This table contains 6 elemental crystals together with their maximum zone-centre phonon frequency without LO shift and heat capacity at 300 K, each calculated with PBEsol as implemented in Quantum ESPRESSO.

```
crystal  structure  max. phonon at Γ, no LO shift (cm⁻¹)  isobaric heat capacity at 300 K (J/(K·mol of atoms))
C          diamond                               1307.33                                                     6
Ge         diamond                                285.90                                                    23
Sn         diamond                                183.22                                                    24
Te          P3_121                                123.92                                                    25
Pd             hcp                                226.48                                                    26
Na             hcp                                125.59                                                    26
```

For most pairs of crystals in the table, the one with the higher maximum zone-centre phonon frequency without LO shift has the lower heat capacity at 300 K. One deviation concerns Pd and Te: with 226.48 cm⁻¹ against 123.92 cm⁻¹, Pd has the higher maximum zone-centre phonon frequency without LO shift, yet its heat capacity at 300 K, 26 J/(K·mol of atoms), is higher than the 25 J/(K·mol of atoms) of Te.